**Computed values of mean nearest-neighbour distance, interlayer binding energy and layer spacing for sheets that contain sulfur**

Listed below are 9 sheets that contain sulfur with their mean nearest-neighbour distance, interlayer binding energy and layer spacing. The values were calculated in UPET 0.3.1 at the PET-OMAD-S+D3(BJ) level.

| crystal | form | mean nearest-neighbour distance (Å) | binding energy of the two layers (J/m²) | layer spacing (Å) |
|---|---|---|---|---|
| BiSbTe2S | parallel, Te over S | 2.9223 | 0.67 | 9.493 |
| SnS2 | parallel, S over Sn | 2.5585 | 0.47 | 5.628 |
| WTeS | turned 180°, S over a hollow | 2.5050 | 1.02 | 6.228 |
| MoTeS | turned 180°, S over Te | 2.4949 | 0.74 | 6.799 |
| MoSeS | parallel, Se over S | 2.4228 | 0.60 | 6.592 |
| WS2 | turned 180°, S over a hollow | 2.3895 | 0.88 | 5.834 |
| MoS2 | turned 180°, S over S | 2.3805 | 0.59 | 6.390 |
| SiSeS | parallel, Se over Se | 2.3511 | 0.51 | 5.716 |
| GaS | turned 180°, S over Ga | 2.3164 | 0.43 | 7.496 |

The calculated layer spacing was largest for BiSbTe2S (9.493 Å) and smallest for SnS2 (5.628 Å). The layer spacings did not follow the interlayer binding energies in any clear way. Averaged over the 3 crystals that contain tellurium, the layer spacing was 7.507 Å. For the rest it was 6.276 Å.